The table lists the change in volume per atom, substitution energy and distance to the site's neighbours of 11 point defects in crystals that contain silicon, all calculated with SevenNet-l3i5 in SevenNet 0.13.0.

```json
[
  {"crystal": "SiC", "crystal structure": "Pmm2", "defect": "B-doped, cell of 48 atoms", "change in volume (%)": 0.56, "substitution energy (eV)": -1.78, "mean distance to neighbours (Å)": 1.703},
  {"crystal": "CaIn2Si2", "crystal structure": "Cmm2", "defect": "Ge-doped, cell of 30 atoms", "change in volume (%)": 0.00, "substitution energy (eV)": -0.60, "mean distance to neighbours (Å)": 2.806},
  {"crystal": "Ni2Si3", "crystal structure": "P6_3/mmc", "defect": "Pt-doped, cell of 30 atoms", "change in volume (%)": 2.07, "substitution energy (eV)": -0.20, "mean distance to neighbours (Å)": 2.497},
  {"crystal": "MoSi2", "crystal structure": "I4/mmm", "defect": "Al-doped, cell of 27 atoms", "change in volume (%)": 0.53, "substitution energy (eV)": -0.04, "mean distance to neighbours (Å)": 2.633},
  {"crystal": "SiGe2Sn", "crystal structure": "I-42d", "defect": "As-doped, cell of 32 atoms", "change in volume (%)": 0.40, "substitution energy (eV)": 0.17, "mean distance to neighbours (Å)": 2.597},
  {"crystal": "Si3Ge", "crystal structure": "P3m1", "defect": "As-doped, cell of 36 atoms", "change in volume (%)": 0.15, "substitution energy (eV)": 0.21, "mean distance to neighbours (Å)": 2.483},
  {"crystal": "Si5C", "crystal structure": "P3m1", "defect": "Co-doped, cell of 24 atoms", "change in volume (%)": -1.78, "substitution energy (eV)": 0.27, "mean distance to neighbours (Å)": 2.172},
  {"crystal": "CrSi2", "crystal structure": "P6_222", "defect": "Re-doped, cell of 27 atoms", "change in volume (%)": 1.68, "substitution energy (eV)": 0.38, "mean distance to neighbours (Å)": 2.558},
  {"crystal": "CoNi3Si8", "crystal structure": "Pmmm", "defect": "Sb-doped, cell of 24 atoms", "change in volume (%)": 3.90, "substitution energy (eV)": 1.36, "mean distance to neighbours (Å)": 2.475},
  {"crystal": "SiO2", "crystal structure": "R32", "defect": "Al-doped, cell of 27 atoms", "change in volume (%)": 3.70, "substitution energy (eV)": 2.06, "mean distance to neighbours (Å)": 1.750},
  {"crystal": "RuSi", "crystal structure": "CsCl type", "defect": "Sb-doped, cell of 32 atoms", "change in volume (%)": 1.99, "substitution energy (eV)": 2.40, "mean distance to neighbours (Å)": 2.638}
]
```

In this table, the change in volume per atom and the distance to the site's neighbours show no clear relation.